Using UPET 0.3.1 and PET-OMAD-S, we determined the formation energy, elastic constant C11 and mean nearest-neighbour distance of 9 crystals of space group R3m. The table summarizes these results.

<table>
<tr><th>crystal</th><th>formation energy (eV/atom)</th><th>C11 (GPa)</th><th>mean nearest-neighbour distance (Å)</th></tr>
<tr><td>Y2Sc2AlN5</td><td>-1.7465</td><td>355.4</td><td>2.25</td></tr>
<tr><td>BePbTeS</td><td>-0.4527</td><td>99.3</td><td>2.36</td></tr>
<tr><td>Al5In2P7</td><td>-0.4441</td><td>133.1</td><td>2.39</td></tr>
<tr><td>Zn7CdTe8</td><td>-0.3934</td><td>80.1</td><td>2.64</td></tr>
<tr><td>PdPtTe2</td><td>-0.2683</td><td>103.7</td><td>2.62</td></tr>
<tr><td>SiGe4SnN8</td><td>-0.2556</td><td>480.8</td><td>1.93</td></tr>
<tr><td>Be2Cd2HgTe5</td><td>-0.2349</td><td>65.3</td><td>2.61</td></tr>
<tr><td>GaIn3Sb4</td><td>-0.0730</td><td>73.7</td><td>2.75</td></tr>
<tr><td>CdGeN2</td><td>0.1989</td><td>176.2</td><td>1.92</td></tr>
</table>

A larger mean nearest-neighbour distance was, as a rule, accompanied by a lower elastic constant C11. The tendency did not hold for Zn7CdTe8 compared with Be2Cd2HgTe5: with a larger mean nearest-neighbour distance (2.64 Å against 2.61 Å), Zn7CdTe8 had a higher elastic constant C11, 80.1 GPa against 65.3 GPa. The mean elastic constant C11 was 337.5 GPa among the 3 crystals that contain nitrogen and 92.5 GPa among the others.